The table lists the mean nearest-neighbour distance and surface energy of 19 films with (11-20) faces. All values were calculated with MACE-MPA-0 in MACE.

```
crystal          crystal structure    film  mean nearest-neighbour distance (Å)  surface energy (J/m²)
Ca4Sb2Se(11-20)              P-6m2  12.4 Å                                2.957                  0.539
SrZn2Sb2(11-20)              P-3m1   6.7 Å                                2.809                  0.467
CaSi2(11-20)             CdI2 type   5.8 Å                                2.638                  0.792
Al4Ag3(11-20)                  R3m   5.8 Å                                2.630                  0.798
VGe2(11-20)                 P6_222   6.3 Å                                2.561                  1.259
AlIn2As3(11-20)               P3m1   8.5 Å                                2.558                  0.461
Mg2PCl(11-20)                P-6m2  13.4 Å                                2.536                  0.248
Al2NiAg(11-20)                 R3m   5.7 Å                                2.506                  1.078
AlInSbP(11-20)                 R3m   4.2 Å                                2.464                  0.303
GaP(11-20)                wurtzite   9.7 Å                                2.350                  0.668
Ga4InP5(11-20)                 R3m   3.9 Å                                2.335                  0.591
Nb2AlC(11-20)             P6_3/mmc   6.2 Å                                2.269                  2.315
Zn2BeS3(11-20)                P3m1   5.5 Å                                2.182                  0.457
TaNbC2(11-20)                 R-3m   7.8 Å                                2.165                  2.628
LuYO3(11-20)                  P3m1   5.5 Å                                2.133                  1.461
TaNbCN(11-20)                  R3m   6.3 Å                                2.096                  2.282
Li5NCl2(11-20)                R-3m   3.6 Å                                2.084                  0.372
Ti2C(11-20)                   R-3m   7.7 Å                                2.048                  2.841
AlBN2(11-20)                   R3m   5.7 Å                                1.552                  0.464
```

In this set, the surface energy does not follow the mean nearest-neighbour distance in any clear way. TaNbCN(11-20) and Li5NCl2(11-20) match closely in mean nearest-neighbour distance (2.096 Å, 2.084 Å). Yet the surface energy of TaNbCN(11-20) is 2.282 J/m², while that of Li5NCl2(11-20) is 0.372 J/m².